Calculated Fermi velocity and density of states near the Fermi level for crystals that contain aluminium

For this report, 10 crystals that contain aluminium were studied. Their Fermi velocity and density of states near the Fermi level, as calculated with LDA in GPAW, are shown in the table. Before these calculations, the crystal structures were relaxed with PBE, which is another method. The mean atomic mass is included for comparison. It is found from the formula rather than from the calculations.

| crystal | mean atomic mass (u) | mean Fermi velocity (×10⁵ m/s) | DOS within 0.2 eV of the Fermi level (states/eV per atom) |
|---|---|---|---|
| Al2Cu (CdI2 type) | 39 | 10.669 | 0.2 |
| AlPb3 (P-6m2) | 162 | 9.312 | 0.6 |
| TaAlN2 (P-3m1) | 59 | 5.112 | 0.2 |
| MnZnAlCu (P4mm) | 53 | 4.349 | 0.4 |
| AlInCoCu (P4mm) | 66 | 4.341 | 0.5 |
| AlInSbN (P3m1) | 69 | 4.294 | 0.2 |
| MnAlInCu (P4mm) | 65 | 3.984 | 0.4 |
| AlW3 (Immm) | 145 | 3.969 | 0.7 |
| La2AlCu (P4/mmm) | 92 | 3.218 | 0.9 |
| AlCoAg (P3m1) | 65 | 3.015 | 0.8 |

The Fermi velocity ranges from 3.015 ×10⁵ m/s for AlCoAg up to 10.669 ×10⁵ m/s for Al2Cu. Crystals with a higher Fermi velocity mostly have a lower density of states near the Fermi level, although this is a tendency and not a strict rule. AlPb3 departs from this tendency: its Fermi velocity is higher than that of AlInSbN (9.312 ×10⁵ m/s against 4.294 ×10⁵ m/s), yet its density of states near the Fermi level is higher (0.6 states/eV per atom against 0.2 states/eV per atom). The density of states near the Fermi level of MnAlInCu is 0.4 states/eV per atom and that of AlW3 is 0.7 states/eV per atom, a clear difference, even though their Fermi velocity is nearly the same (3.984 ×10⁵ m/s and 3.969 ×10⁵ m/s).